# Calculated elastic constant C44, elastic constant C11, density and elastic constant C13 of crystals of two elements

Using LAMMPS at the EAM level, we obtain the elastic constant C44, elastic constant C11, density and elastic constant C13 of 11 crystals of two elements, listed in the table.

\begin{tabular}{lrrrrr}
\hline
crystal & structure & C44 (GPa) & C11 (GPa) & density (g/cm³) & C13 (GPa) \\
\hline
Pd2Pt3 & R-3m & 55.30 & 378.20 & 17.90 & 212.71 \\
AgPd3 & I4/mmm & 62.45 & 204.64 & 11.70 & 155.90 \\
CoCu & P-3m1 & 46.13 & 233.23 & 8.83 & 77.59 \\
Ta7Cu6 & R-3m & 13.25 & 209.22 & 14.10 & 85.97 \\
Co3Cu & R-3m & 51.40 & 267.45 & 8.82 & 90.18 \\
Co3Ag2 & R-3m & 44.36 & 229.53 & 9.52 & 98.83 \\
TaCu & R-3m & 23.10 & 220.71 & 14.18 & 48.64 \\
Al3Ag & I4/mmm & 31.94 & 123.05 & 4.69 & 82.74 \\
Ta3W4 & R3 & 102.48 & 410.48 & 18.21 & 171.09 \\
Co9Cu5 & P3m1 & 52.63 & 243.18 & 8.84 & 86.17 \\
FePd & WC type & 36.26 & 250.25 & 10.12 & 102.35 \\
\hline
\end{tabular}

Pd2Pt3 gives the highest elastic constant C13, 212.71 GPa. At the other end, TaCu gives 48.64 GPa. In most cases a higher elastic constant C44 comes with a higher elastic constant C13. Co9Cu5 departs from this tendency. Its elastic constant C44 is higher than that of FePd (52.63 GPa against 36.26 GPa), but its elastic constant C13 is lower (86.17 GPa against 102.35 GPa).